We calculate the formation energy and effective hole mass of 15 crystals of space group Cmmm with r2SCAN in VASP and collect the values in the table below. The mean atomic mass does not come from the calculations. It follows from the formula.

```
crystal     mean atomic mass (u)  formation energy (eV/atom)  hole mass (mₑ)
BiSbO4                      65.8                     −1.4142            0.71
YSc2GaN4                    38.1                     −1.5737            0.40
Pb2OF2                      93.7                     −1.8868            0.80
SiGeSn2O8                   38.8                     −2.0496            1.40
VInO4                       38.3                     −2.1260            1.90
W2MoO9                      50.6                     −2.1852            1.87
NbInO4                      45.3                     −2.5005            1.92
HfSiGeSnO8                  43.8                     −2.5260            1.55
TaInO4                      60.0                     −2.6052            1.91
VAlO4                       23.7                     −2.8125            1.68
YTaO4                       55.6                     −3.4525            2.30
ZrHf2SiO8                   50.4                     −3.5041            2.25
Lu3NbO7                     66.3                     −3.5705            1.54
Zr3HfO8                     48.3                     −3.7714            1.94
ZrHfO4                      55.6                     −3.8148            1.94
```

Of all entries, YTaO4 reaches the largest effective hole mass (2.30 mₑ), while YSc2GaN4 stays at the smallest (0.40 mₑ). In most pairs of crystals, the one with the higher formation energy has the smaller effective hole mass. Compare NbInO4 with Lu3NbO7: NbInO4 has the higher formation energy (−2.5005 eV/atom versus −3.5705 eV/atom) but the larger effective hole mass (1.92 mₑ versus 1.54 mₑ). VInO4 and HfSiGeSnO8 also break the tendency: VInO4 has the higher formation energy (−2.1260 eV/atom against −2.5260 eV/atom), yet its effective hole mass is larger than that of HfSiGeSnO8 (1.90 mₑ against 1.55 mₑ).